# Table of shear modulus, longitudinal speed of sound and Poisson's ratio for crystals of space group P-43m

The table below gives the shear modulus, longitudinal speed of sound and Poisson's ratio of 17 crystals of space group P-43m, calculated with PET-OMat-S in UPET 0.3.1. Unlike the other values, the mean atomic mass is fixed by the formula and was not calculated.

| crystal | shear modulus (GPa) | longitudinal speed of sound (km/s) | mean atomic mass (u) | Poisson's ratio |
|---|---|---|---|---|
| Li4Zn4AsP3 | 54.37 | 5.77 | 38 | 0.14 |
| Ge3As4 | 28.13 | 3.95 | 74 | 0.22 |
| ErY3Ni4Sb4 | 60.06 | 4.79 | 96 | 0.23 |
| Zr4Co4Sb3P | 81.88 | 5.56 | 83 | 0.23 |
| CrReO4 | 18.97 | 3.13 | 50 | 0.24 |
| Zr4Co4Bi3Sb | 72.27 | 4.76 | 112 | 0.24 |
| Ti4Ni3PtSi4 | 87.66 | 6.65 | 56 | 0.26 |
| Na7LiSe4 | 13.26 | 4.02 | 40 | 0.27 |
| MoSi3C4 | 101.46 | 8.85 | 29 | 0.28 |
| Mn4Fe7RhSi4 | 115.86 | 7.33 | 52 | 0.31 |
| Mg4MnN4 | 47.92 | 7.60 | 23 | 0.32 |
| Ti4CoIr3Sb4 | 58.01 | 4.90 | 110 | 0.33 |
| Hg4TeSe3 | 14.98 | 2.83 | 146 | 0.33 |
| Mg3CdS4 | 18.74 | 5.36 | 39 | 0.34 |
| MnPtSb | 25.31 | 3.67 | 124 | 0.38 |
| Mg3Ag2Se4 | 11.66 | 3.82 | 67 | 0.39 |
| PdPtSi | 30.83 | 4.28 | 110 | 0.42 |

Where the shear modulus is higher, the longitudinal speed of sound is generally higher too. Zr4Co4Sb3P is an exception: its shear modulus is higher than that of Mg4MnN4 (81.88 GPa against 47.92 GPa), yet its longitudinal speed of sound is lower (5.56 km/s against 7.60 km/s). For the 4 crystals that contain silicon, the longitudinal speed of sound averages 6.78 km/s. The remaining entries average 4.63 km/s.